Below are 10 crystals that contain silicon. Their mean nearest-neighbour distance and density come from calculations with LAK, run in VASP.

| crystal | mean nearest-neighbour distance (Å) | density (g/cm³) |
|---|---|---|
| Ta10Si3Ge3 (Fmm2) | 2.6517 | 13.2 |
| Ta3WSi2 (C2) | 2.5797 | 13.5 |
| WMoSi4 (P2) | 2.5639 | 8.1 |
| Ru3Si2 (P-6m2) | 2.4372 | 7.9 |
| PdIrSi2 (Pmc2_1) | 2.4230 | 9.9 |
| ZrTi2Ni2Si3 (Pm) | 2.4000 | 5.4 |
| Nb2SiC (R-3m) | 2.3571 | 6.4 |
| HfSiC2 (P3m1) | 1.9811 | 7.2 |
| TiSiC2 (P3m1) | 1.9421 | 3.5 |
| TiSiC2 (P6_3mc) | 1.9377 | 3.5 |

For most crystals here, the density and the mean nearest-neighbour distance change in the same direction. A higher density usually comes with a larger mean nearest-neighbour distance. HfSiC2 and ZrTi2Ni2Si3 go against this tendency. HfSiC2 has the higher density of the two (7.2 g/cm³ and 5.4 g/cm³), but its mean nearest-neighbour distance of 1.9811 Å is smaller than that of ZrTi2Ni2Si3, which is 2.4000 Å. The mean nearest-neighbour distance is largest for Ta10Si3Ge3 (2.6517 Å) and smallest for TiSiC2 (P6_3mc) (1.9377 Å).